**Calculation of volume per atom, density and c/a ratio for elemental crystals**

Below, 8 elemental crystals are listed together with their volume per atom, density and c/a ratio, which were obtained from PBE calculations in the unnamed code.

| crystal | volume per atom (Å³) | density (g/cm³) | c/a |
|---|---|---|---|
| C (P4_32_12) | 5.64 | 3.54 | 1.231 |
| Os (hcp) | 14.28 | 22.13 | 1.577 |
| Zr (hcp) | 23.40 | 6.47 | 1.601 |
| Sc (hcp) | 24.72 | 3.03 | 1.556 |
| Y (hcp) | 32.94 | 4.49 | 1.553 |
| Gd (hcp) | 33.84 | 7.77 | 1.599 |
| Ho (hcp) | 34.63 | 7.91 | 1.611 |
| La (P6_3/mmc) | 37.27 | 6.20 | 3.204 |

The c/a ratio ranges from 1.231 for C to 3.204 for La. Where the c/a ratio is larger, the volume per atom is mostly larger too.

An exception is found in Os and Y: the c/a ratio of Os is larger (1.577 against 1.553), yet its volume per atom is smaller (14.28 Å³ against 32.94 Å³). The c/a ratio of Os, 1.577, is close to that of Gd, 1.599. The volume per atom, however, is 14.28 Å³ for Os and 33.84 Å³ for Gd.